Crystals that contain antimony: effective electron masses

Let's look at 10 crystals that contain antimony. We use GPAW 26.7.0 with LDA to calculate their effective electron masses, and the table sums them up. We don't relax the structures in these runs. That step uses PBE, a different method, and happens first. The formula alone fixes the mean atomic mass, so that column needs no calculation.

| crystal | structure | mean atomic mass (u) | electron mass (mₑ) |
|---|---|---|---|
| Li2SbOF5 | P3_1 | 27 | 0.81 |
| NaSbO2 | C2/c | 44 | 0.48 |
| B4Sb2AsP | P-42m | 49 | 0.32 |
| B4Sb2AsP | Pm | 49 | 0.30 |
| TaSbO5 | I4mm | 55 | 0.91 |
| PbSbAsO6 | P312 | 56 | 0.36 |
| Al4Sb2AsP | P-42m | 57 | 0.12 |
| Al4Sb2AsP | Cm | 57 | 0.36 |
| Al4Ga2SbAs4P | C222 | 58 | 0.08 |
| Al2GaSbAs2 | I-4m2 | 66 | 0.05 |

TaSbO5 has the largest effective electron mass in the table, 0.91 mₑ, and Al2GaSbAs2 has the smallest, 0.05 mₑ. When the mean atomic mass goes up, the effective electron mass mostly goes down.

One exception shows up with PbSbAsO6 and B4Sb2AsP (Pm): PbSbAsO6 has the higher mean atomic mass (56 u against 49 u), and still its effective electron mass is larger, 0.36 mₑ against 0.30 mₑ. With 55 u for TaSbO5 and 56 u for PbSbAsO6, the mean atomic mass barely differs, yet we get 0.91 mₑ and 0.36 mₑ for the effective electron mass. We get a mean effective electron mass of 0.23 mₑ for the 7 crystals that contain arsenic and 0.73 mₑ for all the others.